A data brief on crystals that contain mercury: density and volume per atom

We calculated the density and volume per atom of 16 crystals that contain mercury with PBE, using VASP. The results are summarized in the table. The mean atomic mass is not a result of the calculations. It follows directly from the formula.

| crystal | structure | mean atomic mass (u) | density (g/cm³) | volume per atom (Å³) |
|---|---|---|---|---|
| Mg2Zn2HgO5 | R3m | 46 | 5.7 | 13.3 |
| Zn5HgTeS5 | P3m1 | 68 | 5.0 | 22.5 |
| Zn5Hg2SeS6 | R3m | 71 | 5.3 | 22.4 |
| CdHgS2 | P-4m2 | 94 | 5.9 | 26.5 |
| Cs2HgO2 | I4/mmm | 100 | 5.5 | 30.2 |
| Zn2Hg2TeSe2S | R3m | 106 | 6.4 | 27.7 |
| Zn4Hg4Te4Se3S | Pm | 115 | 6.5 | 29.5 |
| ZnHgTeSe | R3m | 118 | 6.5 | 30.0 |
| KHgSb | P-6m2 | 120 | 5.4 | 37.1 |
| Hg2AsF | P-6m2 | 124 | 8.3 | 24.6 |
| BeCd2Hg2Te5 | R3m | 127 | 6.3 | 33.8 |
| HgZnTe2 | P3m1 | 130 | 6.5 | 33.2 |
| ZnHg4Te3S2 | R3m | 131 | 7.0 | 31.3 |
| Hg5TeSe2S2 | I-4m2 | 135 | 7.4 | 30.4 |
| CuAuHgI4 | P222 | 138 | 6.2 | 37.1 |
| HgCdTe2 | Pmn2_1 | 142 | 6.4 | 36.6 |

- On average, the volume per atom is 26.2 Å³ for the 8 crystals that contain zinc, and 32.0 Å³ for the rest.
- As a rule, the volume per atom is larger where the mean atomic mass is higher, though the trend is not strict.
- The trend does not hold for Hg2AsF and Cs2HgO2. Although Hg2AsF has a higher mean atomic mass (124 u versus 100 u), its volume per atom is smaller, at 24.6 Å³ compared with 30.2 Å³.